**Table of net spin moment per atom and degree of spin polarisation near the Fermi level for crystals that contain lead**

The table lists net spin moment per atom and degree of spin polarisation near the Fermi level for 13 crystals that contain lead, calculated with LAK in VASP. All crystal structures had been relaxed with PBEsol before these calculations. The mean atomic mass is given by the formula rather than calculated.

```
crystal,net moment per atom (μB),mean atomic mass (u),degree of spin polarisation (%)
CrPb2 (P6_422),1.4,155,6.40
NbMnPb (P-62m),1.1,118,37.09
CaMnPb (P4/nmm),1.5,101,48.68
Ir2Pb2O5 (P4/mmm),0.2,98,66.74
TaRuPb2O6 (Pmm2),0.1,79,98.40
TaFePb2O6 (P4/mmm),0.5,75,32.87
FePbO2 (P4/mmm),0.9,74,57.59
RuPbO3 (I4/mcm),0.4,71,65.37
VPb2SbO6 (Amm2),0.2,68,85.19
NbFePb2O6 (P4/mmm),0.5,66,23.92
VPb2AsO6 (Pmm2),0.1,64,76.17
CrPbO4 (Cmmm),0.3,54,100.00
VPbO4 (Cmmm),0.2,54,57.71
```

Crystals that contain oxygen (10 in the table) average 0.3 μB in net spin moment per atom, while the others average 1.3 μB. Sorting by net spin moment per atom roughly reverses the order by degree of spin polarisation near the Fermi level, with lower degrees of spin polarisation near the Fermi level mostly among crystals of larger net spin moment per atom. The tendency fails for CaMnPb compared with NbFePb2O6. Its net spin moment per atom is larger (1.5 μB against 0.5 μB), but its degree of spin polarisation near the Fermi level is higher (48.68 % against 23.92 %).